# The effective hole mass and band gap of crystals that contain tin

Here we compare 6 crystals that contain tin by their effective hole mass and band gap. The values are not measured but calculated, with PBEsol in GPAW. The geometries were not relaxed with the method used here but beforehand with LDA. Note the difference in kind: the mean atomic mass comes from the formula, not from the calculations.

| crystal | structure | mean atomic mass (u) | hole mass (mₑ) | band gap (eV) |
|---|---|---|---|---|
| SiGeSn2O8 | Immm | 38.8 | 1.322 | 1.697 |
| SnSiO3 | Amm2 | 39.0 | 1.071 | 0.896 |
| GeSnO3 | Amm2 | 47.9 | 1.433 | 1.465 |
| Zr2SnPbO6 | Pmm2 | 60.4 | 0.523 | 1.463 |
| K2SnBiAsS6 | P3 | 61.2 | 0.820 | 1.363 |
| La2SnPbO6 | R3 | 70.0 | 1.990 | 2.558 |

As a rule, though not always, the crystals whose effective hole mass is larger are also those whose band gap is larger. An exception is SnSiO3: its effective hole mass is larger than that of Zr2SnPbO6 (1.071 mₑ against 0.523 mₑ), yet its band gap is smaller (0.896 eV against 1.463 eV). Looking down the column for effective hole mass, we find the largest value for La2SnPbO6 (1.990 mₑ) and the smallest for Zr2SnPbO6 (0.523 mₑ).